### Point defects in crystals that contain lanthanum: distance to the site's neighbours and gap between filled and empty levels

The table below gives the distance to the site's neighbours and gap between filled and empty levels of 9 point defects in crystals that contain lanthanum, calculated with r2SCAN+rVV10 in the unnamed code.

\begin{tabular}{lrrrr}
\hline
crystal & crystal structure & defect & mean distance to neighbours (Å) & gap between filled and empty levels (eV) \\
\hline
LaAsO4 & I4\_1/a & Ge-doped, cell of 24 atoms & 1.761 & 0.000 \\
LaAlO3 & R-3c & Bi-doped, cell of 40 atoms & 2.221 & 3.243 \\
LaYO3 & R32 & Sr-doped, cell of 30 atoms & 2.525 & 0.000 \\
BaLa2PdO5 & P4/mbm & In-doped, cell of 36 atoms & 2.043 & 0.701 \\
LaNbO4 & I4\_1/a & Ru-doped, cell of 48 atoms & 1.831 & 0.398 \\
LaVO4 & P2\_1/c & W-doped, cell of 24 atoms & 1.804 & 0.577 \\
La5Pb3Cl & P6\_3/mcm & Si-doped, cell of 36 atoms & 3.583 & 0.000 \\
La2O3 & P-3m1 & Pb-doped, cell of 45 atoms & 2.570 & 0.499 \\
La2MgMnO6 & R-3 & Ca-doped, cell of 40 atoms & 2.173 & 2.742 \\
\hline
\end{tabular}

There is no evident connection here between distance to the site's neighbours and gap between filled and empty levels.